The table lists defect formation energy and maximum gap near the Fermi level for 14 point defects in crystals that contain silver, calculated with PBEsol in VASP 6.6.1.

| crystal | crystal structure | defect | defect formation energy (eV) | max. gap near the Fermi level (eV) |
|---|---|---|---|---|
| Cs2AlAgCl6 | Fm-3m | Ag vacancy, cell of 39 atoms | 0.80 | 2.7 |
| Cs2AgBiF6 | Fm-3m | Ag-on-Cs antisite, cell of 30 atoms | 4.36 | 2.3 |
| CsAg2I3 | Cmcm | Cs interstitial, cell of 25 atoms | -0.05 | 2.1 |
| Li2AgCl3 | Immm | Ag interstitial, cell of 31 atoms | 3.05 | 2.1 |
| In2Ag3BiO6 | C2/m | Ag vacancy (site 2 of 2), cell of 35 atoms | 1.02 | 1.8 |
| MgAg6Cl8 | Fm-3m | Cl vacancy (6-fold site), cell of 29 atoms | 1.43 | 1.3 |
| NaAgO | I4/mmm | Ag-on-Na antisite, cell of 36 atoms | 2.30 | 1.2 |
| TaAgO3 | R-3c | Ag-on-Ta antisite, cell of 40 atoms | 11.91 | 1.2 |
| Na3AgS2 | Ibam | S vacancy, cell of 23 atoms | 3.32 | 1.1 |
| Ag2CO3 | P2_1/m | Ag vacancy, cell of 35 atoms | 0.00 | 0.8 |
| ZrAg3Bi3S8 | R-3m | Ag-on-Bi antisite, cell of 30 atoms | 1.40 | 0.5 |
| Cu7AgO4 | P2/m | Cu vacancy (site 3 of 4), cell of 23 atoms | 0.52 | 0.5 |
| InAgS2 | Fdd2 | In interstitial, −1% biaxial strain in the (110) plane, cell of 33 atoms | 2.23 | 0.5 |
| In2CuAgS4 | P-4m2 | In vacancy, cell of 31 atoms | 3.33 | 0.2 |

- Maximum gap near the Fermi level: maximum 2.7 eV (the Ag vacancy in Cs2AlAgCl6), minimum 0.2 eV (the In vacancy in In2CuAgS4).
- In this table, maximum gap near the Fermi level does not follow defect formation energy in any clear way.
- Crystals that contain caesium (3 of them) average 2.4 eV in maximum gap near the Fermi level. The remaining crystals average 1.0 eV.

Neutral defects only. The reference for exchanged atoms is the pure elements.